# Band gap, electron affinity and ionisation energy of films that contain silicon

For 10 films that contain silicon, the band gap, electron affinity and ionisation energy listed here come from calculations with HSE06@PBE, carried out in GPAW. These calculations started from structures already relaxed with LDA.

| crystal | crystal structure | film | band gap (eV) | electron affinity (eV) | ionisation energy (eV) |
|---|---|---|---|---|---|
| HfSiO4(010) | Cmmm | 9.7 Å | 3.07 | 4.98 | 8.0 |
| SnSiO4(100) | P-42_1m | 4.4 Å | 4.61 | 4.69 | 9.3 |
| Si15P2N18(0001) | – | 7 Å, P at the surface | 2.78 | 3.93 | 6.7 |
| Si15As2N18(0001) | – | 7 Å, As at the surface | 1.98 | 3.87 | 5.9 |
| ZnSiN2(11-20) | R3m | 6.1 Å | 2.85 | 3.72 | 6.6 |
| SiO2(001) | P4_32_12 | 15.5 Å | 5.80 | 3.48 | 9.3 |
| SiGeN2O(100) | P2_1 | 4.8 Å | 4.36 | 3.46 | 7.8 |
| MgSiO3(11-20) | R-3 | 7.1 Å | 5.42 | 2.57 | 8.0 |
| HfSiC2(11-20) | P3m1 | 10.0 Å | 2.07 | 2.05 | 4.1 |
| SiC(10-10) | wurtzite | 10.6 Å, H-capped | 3.70 | 1.87 | 5.6 |

Of all the crystals listed, SiO2(001) has the largest band gap, namely 5.80 eV, and Si15As2N18(0001) the smallest, namely 1.98 eV. As a rule, crystals with a higher ionisation energy here also have a larger band gap, though the pattern is not without exceptions. Not every crystal follows suit. Although Si15P2N18(0001) exceeds SiC(10-10) in ionisation energy, with 6.7 eV against 5.6 eV, its band gap of 2.78 eV is smaller than that of SiC(10-10), which is 3.70 eV. A mean band gap of 4.65 eV for the 5 crystals that contain oxygen stands against 2.68 eV for all the others.